The table below lists the electron affinity, ionisation energy and band gap of 8 films that contain zinc, calculated with PBE0@PBE in GPAW 26.7.0. Before these calculations, all structures were relaxed using PBEsol.

| crystal | crystal structure | film | electron affinity (eV) | ionisation energy (eV) | band gap (eV) |
|---|---|---|---|---|---|
| ZnSnP2(110) | I-42d | 8.0 Å | 3.96 | 5.952 | 2.0 |
| Zn2SeO(110) | – | 8 Å, O at the surface | 4.32 | 6.528 | 2.2 |
| Zn3SbP5(001) | – | 14 Å, Sb at the surface | 2.58 | 5.201 | 2.6 |
| Zn2Cd2TeSe3(010) | Cm | 8.4 Å | 3.34 | 6.478 | 3.1 |
| ZnS(110) | zinc blende | 15.1 Å | 2.98 | 7.258 | 4.3 |
| Zn2TeS(11-20) | R3m | 4.0 Å | 2.39 | 6.750 | 4.4 |
| CaZnF4(010) | Cmmm | 3.5 Å | 2.21 | 8.912 | 6.7 |
| BaZnF4(110) | Cmc2_1 | 4.0 Å | 1.17 | 9.263 | 8.1 |

Crystals with a larger electron affinity mostly have a smaller band gap, though not in every case. One exception: Zn2SeO(110) has the larger electron affinity (4.32 eV against 3.96 eV for ZnSnP2(110)), yet its band gap (2.2 eV) is larger than that of ZnSnP2(110) (2.0 eV). Of all entries, BaZnF4(110) has the largest band gap at 8.1 eV, while ZnSnP2(110) has the smallest at 2.0 eV.